Point defects in crystals that contain silicon: change in volume per atom and substitution energy

The table lists change in volume per atom and substitution energy for 8 point defects in crystals that contain silicon. All values were calculated with MACE-MPA-0 in MACE.

```
crystal,crystal structure,defect,change in volume (%),substitution energy (eV)
CaSiO3,P-1,"In-doped, cell of 30 atoms",5.34,6.71
SrAuSi3,I4mm,"Cd-doped, +0.75% biaxial strain in the (001) plane, cell of 45 atoms",0.59,1.50
SiS2,I-42d,"Mn-doped, cell of 24 atoms",2.27,1.48
W4Si7Ge,Amm2,"Zn-doped, cell of 36 atoms",0.39,1.22
Si3Ge4Sn2C,Imm2,"In-doped, cell of 30 atoms",2.19,0.49
HfSiC2,Cm,"Nb-doped, −1.5% biaxial strain in the (11-20) plane, cell of 32 atoms",-0.33,0.21
Si2Ge3Sn5,R3m,"Al-doped, cell of 30 atoms",-1.26,0.05
Si3Ge5Sn2,R3m,"Ga-doped, cell of 30 atoms",0.49,-0.14
```

In-doped CaSiO3 has the highest substitution energy in the table, at 6.71 eV. Ga-doped Si3Ge5Sn2 has the lowest substitution energy, at -0.14 eV. As a rule, a larger change in volume per atom goes with a higher substitution energy. Some crystals may not follow it. Not every crystal fits. Ga-doped Si3Ge5Sn2 has a larger change in volume per atom than Nb-doped HfSiC2 (0.49 % against -0.33 %), but a lower substitution energy (-0.14 eV against 0.21 eV). Of the crystals listed, 3 contain tin. On average their substitution energy is 0.13 eV, against 2.22 eV for the rest. The defects are neutral. Their energies are for atoms exchanged with the pure elements.